# Point defects in crystals that contain sulfur: maximum gap near the Fermi level and maximum atomic spin moment

For 8 point defects in crystals that contain sulfur I computed the maximum gap near the Fermi level and maximum atomic spin moment using LDA as implemented in VASP. The values are collected below. The crystal structures were relaxed beforehand with PBEsol, not with the method used here.

```
crystal    crystal structure                                                                                 defect  max. gap near the Fermi level (eV)  max. spin moment of an atom (μB)
ZnS                   P6_3mc                                             Zn vacancy (site 3 of 3), cell of 35 atoms                                1.82                             0.000
HfSeS                      –                                      Se vacancy (site 1 of 3), sheet, cell of 26 atoms                                0.86                             0.000
SrCu2S2               I4/mmm                                                       H interstitial, cell of 46 atoms                                0.21                             0.102
La2SO2                 P-3m1                                                       H interstitial, cell of 31 atoms                                2.29                             0.218
LiHS                    Ama2                                                             Pb-doped, cell of 48 atoms                                2.12                             0.220
CaS                rock salt                                                                                12.5% P                                1.41                             0.253
Al2CS                     Cm  Al vacancy (4-fold site), −1.6% biaxial strain in the (11-20) plane, cell of 31 atoms                                1.61                             0.323
Li5PS4Cl2               Amm2                                                                               6.25% Bi                                1.04                             0.351
```

I see no clear relation between the maximum gap near the Fermi level and the maximum atomic spin moment in this table.